## Calculated densities of states near the Fermi level of crystals that contain tin

We calculated the densities of states near the Fermi level for 10 crystals that contain tin with PW91 in FLEUR MaX-R8.1. The results are given in the table. The structures used here had first been relaxed with a different method, LDA. We obtained the mean atomic mass from the formula of each crystal, not from the calculations.

```
crystal	structure	mean atomic mass (u)	DOS within 0.2 eV of the Fermi level (states/eV per atom)
La2GaAg4Sn	R-3m	112.22	0.27
AuSn4	Ccce	134.36	0.41
Ta2GeSnC2	P3m1	96.21	0.52
PdSn4	Ccce	116.25	0.38
InSn4	Ccce	117.93	0.52
Cu3Sn	Pmmn	77.34	0.26
PtSn4	Ccce	133.98	0.33
NiAg5Sn2	Pmm2	104.43	0.33
V2GeSnC2	P3m1	52.87	0.88
AuSn	NiAs type	157.84	0.31
```

In this table, the mean atomic mass and the density of states near the Fermi level showed no clear relation to each other. Reading down the column, we found the highest density of states near the Fermi level for V2GeSnC2 (0.88 states/eV per atom) and the lowest density of states near the Fermi level for Cu3Sn (0.26 states/eV per atom).